For 8 crystals of space group Pmmm, the formation energy, density and volume per atom below were calculated with SevenNet-0 in SevenNet. Unlike the other columns, the mean atomic mass comes from the formula, not from the calculations.

```
crystal,formation energy (eV/atom),density (g/cm³),volume per atom (Å³),mean atomic mass (u)
NaZnHI2,-0.54,4.608,24.735,68.64
Sr2Zr2Se3O3,-2.15,4.897,21.788,64.26
TaCoRhRu,-0.31,13.145,14.018,110.97
Ni7Pd,0.04,9.411,11.409,64.66
BaSrHfNbO6,-3.07,6.896,14.264,59.23
InCuAgIr,0.08,12.234,16.235,119.61
Ni3Pt,-0.03,12.678,12.153,92.79
ScGa2InN4,-0.43,6.566,11.231,44.41
```

InCuAgIr has the highest formation energy in the table, 0.08 eV/atom. BaSrHfNbO6 has the lowest formation energy, -3.07 eV/atom. Where the formation energy is higher, the mean atomic mass tends to be higher as well. Ni7Pd breaks this tendency: its formation energy is higher than that of TaCoRhRu (0.04 eV/atom against -0.31 eV/atom), yet its mean atomic mass is lower (64.66 u against 110.97 u).